Using PBE+D3 within VASP, we calculated the band gaps of 7 crystals of space group Pmm2. The results are collected in the table. The geometries used here were obtained from an earlier relaxation with PBE+D3(BJ). Unlike the other columns, the mean atomic mass is determined by the formula alone and not by the calculations.

| crystal | mean atomic mass (u) | band gap (eV) |
|---|---|---|
| AlInBiSb | 118.14 | 0.0 |
| CuAuICl | 105.72 | 0.2 |
| NaAuICl | 95.58 | 0.8 |
| LiAuICl | 91.56 | 1.3 |
| CdGeBr2O2 | 62.81 | 0.0 |
| ZnCd2SnO4 | 59.11 | 0.9 |
| SiC3 | 16.03 | 0.0 |

No consistent trend connects the band gap with the mean atomic mass in the present data.

It is well established that PBE+D3 tends to underestimate band gaps relative to measurement.